For 11 crystals of the Cu3Au type, the density and volume per atom given below were computed with VASP 6.6.1 at the PBE level. The mean atomic mass is not a computed quantity but follows directly from the chemical formula.

```
crystal,density (g/cm³),mean atomic mass (u),volume per atom (Å³)
KSb3,5.8,101.09,29.1
RbOs3,15.3,164.04,17.8
Ta3S,14.0,143.73,17.1
Os3C,18.2,145.68,13.3
SiSe3,5.5,66.25,20.1
ZnSb3,7.0,107.67,25.5
Re3Bi,18.5,191.90,17.2
SnSb3,7.2,121.00,27.8
SrAl3,3.1,42.14,22.4
Ba3Ge,4.9,121.16,40.9
Pt3S,16.3,154.32,15.7
```

The largest volume per atom in the table, 40.9 Å³, belongs to Ba3Ge, and the smallest, 13.3 Å³, to Os3C. With some exceptions, the crystals with a larger volume per atom show a lower density.

This tendency is not without exceptions. Although KSb3 has the larger volume per atom (29.1 Å³ against 22.4 Å³ for SrAl3), its density of 5.8 g/cm³ is higher than that of SrAl3, 3.1 g/cm³. That KSb3 is denser than SrAl3 while having the larger volume per atom is explained entirely by its heavier atoms. The mean atomic mass is 101.09 u for KSb3 and 42.14 u for SrAl3. Separating the 3 crystals that contain antimony from the rest gives mean volume per atom values of 27.5 Å³ and 20.6 Å³, respectively.